Results for crystals that contain selenium: mean nearest-neighbour distance and density

The following values are calculated, not measured: mean nearest-neighbour distance and density for 10 crystals that contain selenium, obtained with PET-OMat-S in UPET. The mean atomic mass requires no calculation beyond the formula itself.

```
crystal     structure  mean nearest-neighbour distance (Å)  density (g/cm³)  mean atomic mass (u)
TiSeSN2         I-4m2                                2.091              4.3                 37.38
Al2SeS         Pmn2_1                                2.385              2.7                 41.25
Fe2SeS           C2/m                                2.306              6.7                 55.68
Cu2SeS           P3m1                                2.296              5.3                 59.53
MgCu2SiSe4     Pmn2_1                                2.378              4.6                 61.92
SnSeS              Cm                                2.653              4.9                 76.58
Cu3SbSe4         Pmm2                                2.438              5.6                 78.54
Cd4TeSeS2         R3m                                2.624              5.1                 90.04
Cu2HgSnSe4      I-42m                                2.497              6.2                 95.28
CdAg2SnSe4      I-42m                                2.633              5.5                 95.34
```

On the whole, the mean nearest-neighbour distance follows the mean atomic mass: where the mean atomic mass is higher, the mean nearest-neighbour distance is usually larger too. This does not hold for Cu2HgSnSe4 and SnSeS. Although the mean atomic mass of Cu2HgSnSe4 is higher (95.28 u compared with 76.58 u), its mean nearest-neighbour distance is smaller (2.497 Å compared with 2.653 Å).